The table below lists the density and volume per atom of 14 crystals of space group P6/mmm, calculated with PBE in the unnamed code.

```
crystal   density (g/cm³)  volume per atom (Å³)
NaC3                  2.4                  10.3
Sc2AlF3               2.8                  17.4
TiH5                  2.9                   5.1
ZrS2                  3.7                  23.0
TiGe2As2              4.0                  28.2
ZrB                   4.6                  18.3
Ga2F                  5.3                  16.6
Sc2Ta                 7.2                  20.9
Sr2W                  7.2                  27.6
TaAl2N3               7.7                   9.9
W2F3                  9.8                  14.4
W3C2                 11.0                  17.3
NbAu                 11.1                  21.6
Ta5Si                14.6                  17.7
```

TiH5 and TiGe2As2 mark the lower and upper limits of the volume per atom, with 5.1 Å³ and 28.2 Å³ respectively. Set against the density, the volume per atom of these crystals shows no evident trend. For any crystal, the density equals the mean atomic mass over the volume per atom. If the mass is given in u and the volume in Å³, a factor of 1.6605 converts the result to g/cm³. Volumes calculated with PBE are usually slightly larger than measured, which makes the densities slightly too low.